The following table covers 14 crystals of space group I-4. It shows their calculated shear modulus and electronic permittivity, obtained with PBE in the unnamed code.

| crystal | shear modulus (GPa) | electronic relative permittivity |
|---|---|---|
| BPO4 | 60.7 | 2.6 |
| SnSiO4 | 14.1 | 2.6 |
| Li2CdSiS4 | 18.4 | 4.6 |
| Mg2SiSnN4 | 77.1 | 5.3 |
| Li2CdSiSe4 | 14.6 | 5.5 |
| SiGe5N8 | 106.3 | 5.7 |
| ZnHgSiS4 | 19.6 | 6.2 |
| ZnAl2Se4 | 24.1 | 6.3 |
| Ga2HgS4 | 21.1 | 6.7 |
| Li2CdSiTe4 | 10.9 | 6.8 |
| ZnAlGaSe4 | 23.8 | 6.9 |
| ZnAlInSe4 | 19.9 | 7.1 |
| Ga2CdSe4 | 18.6 | 7.4 |
| AlCuSiSe4 | 26.5 | 8.0 |

- The series Li2CdSiS4 4.6, Li2CdSiSe4 5.5, Li2CdSiTe4 6.8 follows one element down its group. Step by step, the electronic permittivity rises.
- Knowing the electronic permittivity of a crystal here tells us little about its shear modulus. The two are not clearly related.
- It helps to look at a subset. Among the crystals, 6 contain selenium. Their mean electronic permittivity is 6.9, against 5.1 for the remaining ones.